Crystals that contain oxygen and their mean nearest-neighbour distance and minimum direct gap

Listed here are 10 crystals that contain oxygen with their mean nearest-neighbour distance and minimum direct gap, calculated with PBE in VASP 6.6.1.

```
crystal    structure  mean nearest-neighbour distance (Å)  minimum direct gap (eV)
VAlO4           Cmmm                                1.881                    0.215
Y2TaPO8           Cm                                1.885                    3.311
YAlO3         I4/mcm                                1.979                    3.703
MgZn5O6        P-4m2                                1.996                    0.939
Sc3InO6           Cm                                2.060                    3.518
Na2PtO3         Fddd                                2.155                    1.546
LaSc2BiO6        R32                                2.155                    1.873
InBiSO2         I4mm                                2.412                    0.863
CsInSO          Pmm2                                2.422                    0.494
Ca4BiPO         I4mm                                2.602                    1.213
```

The minimum direct gap is largest for YAlO3 and smallest for VAlO4. We find no clear link between the minimum direct gap and the mean nearest-neighbour distance here.